Using VASP and the SCAN method, we computed the gap between filled and empty levels and maximum atomic spin moment for 8 antimony-doped crystals, and the table gathers them in one place. Before these calculations, each structure was relaxed with another method, r2SCAN.

| crystal | crystal structure | defect | gap between filled and empty levels (eV) | max. spin moment of an atom (μB) |
|---|---|---|---|---|
| CsCdBr3 | P6_3/mmc | Sb-doped, cell of 30 atoms | 0.00 | 0.33 |
| HfTiPb2O6 | I4mm | Sb-doped, cell of 40 atoms | 0.00 | 0.53 |
| SiGe3O8 | R-3 | Sb-doped, cell of 24 atoms | 0.00 | 0.30 |
| MnS | R-3m | Sb-doped, cell of 28 atoms | 0.03 | 4.36 |
| HgS | P3_221 | Sb-doped, cell of 24 atoms | 0.31 | 0.26 |
| ScTaSi2O8 | I-4m2 | Sb-doped, cell of 36 atoms | 0.49 | 0.20 |
| Mg2SiO4 | Cmc2_1 | Sb-doped, cell of 42 atoms | 0.56 | 0.24 |
| SnSiO4 | C222_1 | Sb-doped, cell of 24 atoms | 0.85 | 0.22 |

Of all the crystals in the table, Sb-doped MnS has the largest maximum atomic spin moment, at 4.36 μB, and Sb-doped ScTaSi2O8 has the smallest, at 0.20 μB. As a rule of thumb, the gap between filled and empty levels runs against the maximum atomic spin moment here. A crystal whose maximum atomic spin moment is larger mostly has a gap between filled and empty levels that is smaller. The tendency does not hold everywhere. Compared with Sb-doped CsCdBr3, Sb-doped MnS has a larger maximum atomic spin moment (4.36 μB against 0.33 μB) but a larger gap between filled and empty levels (0.03 eV against 0.00 eV).